Effective electron mass and band gap of crystals of space group Pna2_1 from calculation

Listed below are 8 crystals of space group Pna2_1, each with its effective electron mass and band gap as calculated with r2SCAN in GPAW 26.7.0.

| crystal | electron mass (mₑ) | band gap (eV) |
|---|---|---|
| ZnSnN2 | 0.07 | 0.6 |
| ZnGeN2 | 0.20 | 2.3 |
| LiInSe2 | 0.26 | 2.2 |
| LiAlSe2 | 0.28 | 3.8 |
| LiGaSe2 | 0.29 | 2.7 |
| ZnSiN2 | 0.34 | 4.0 |
| ScInO3 | 0.39 | 3.3 |
| Al2O3 | 0.39 | 6.1 |

Down the series ZnSiN2 0.34 mₑ, ZnGeN2 0.20 mₑ, ZnSnN2 0.07 mₑ, the effective electron mass falls at each step. A larger band gap is, for the most part, accompanied by a larger effective electron mass. One exception is ZnSiN2: its band gap is larger than that of ScInO3 (4.0 eV against 3.3 eV), yet its effective electron mass, 0.34 mₑ, is smaller than that of ScInO3, 0.39 mₑ.